Calculated formation energy, elastic constant C33 and elastic constant C13 for crystals that contain carbon

The table below lists the formation energy, elastic constant C33 and elastic constant C13 of 12 crystals that contain carbon, all calculated with PET-OMAD-S in UPET.

\begin{tabular}{lrrrr}
\hline
crystal & structure & formation energy (eV/atom) & C33 (GPa) & C13 (GPa) \\
\hline
Ta2W3C2N3 & P3m1 & -0.69 & 756.0 & 205 \\
TaNb4CN4 & P3m1 & -1.16 & 672.3 & 157 \\
Ta4NbC5 & I4/mmm & -0.68 & 636.2 & 133 \\
Zr2VC3 & P-3m1 & -0.74 & 439.0 & 144 \\
TiSiC & I-4m2 & -0.08 & 424.5 & 76 \\
V2SiC & R-3m & -0.57 & 389.8 & 142 \\
NbVSiC & R3m & -0.51 & 334.9 & 144 \\
NbWSiC & R3m & -0.24 & 332.1 & 202 \\
NbGaGeC & R3m & 0.28 & 242.3 & 105 \\
BaAl2C2 & P-3m1 & 0.01 & 235.3 & 52 \\
SiGePbC & P3m1 & 0.67 & 165.4 & 40 \\
Zn4C3 & R-3m & 1.16 & 164.8 & 102 \\
\hline
\end{tabular}

In most rows, the formation energy is lower when the elastic constant C33 is higher. This is a tendency rather than a strict rule. Compare TiSiC and NbVSiC. TiSiC has the higher elastic constant C33, 424.5 GPa against 334.9 GPa. But its formation energy, -0.08 eV/atom, is higher than the -0.51 eV/atom of NbVSiC. If we pick out the 3 crystals that contain tantalum, their mean formation energy is -0.84 eV/atom, compared with 0.00 eV/atom for the remaining ones. The formation energy ranges from -1.16 eV/atom for TaNb4CN4 up to 1.16 eV/atom for Zn4C3.